Below are 7 crystals of space group P4/nmm with their formation energy and volume per atom. The values come from calculations with r2SCAN, run in VASP 6.6.1. The mean atomic mass is not a calculated result. It follows from the formula.

| crystal | formation energy (eV/atom) | volume per atom (Å³) | mean atomic mass (u) |
|---|---|---|---|
| ScGaN2 | −1.18 | 10.6 | 35.67 |
| ZnAlFe2Co4 | −0.24 | 11.3 | 54.97 |
| NbVC | −0.58 | 12.2 | 51.95 |
| NbMoN | −0.93 | 12.4 | 67.62 |
| TaCu | 0.16 | 15.0 | 122.25 |
| In2AsP | −0.12 | 21.9 | 83.88 |
| MgHgBi | −0.10 | 26.3 | 144.62 |

Of these crystals, MgHgBi has the largest volume per atom, at 26.3 Å³. ScGaN2 has the smallest volume per atom, at 10.6 Å³. The mean atomic mass and the volume per atom tend to go together. A higher mean atomic mass usually comes with a larger volume per atom. An exception is ZnAlFe2Co4. It has a higher mean atomic mass than NbVC (54.97 u and 51.95 u), yet a smaller volume per atom (11.3 Å³ and 12.2 Å³).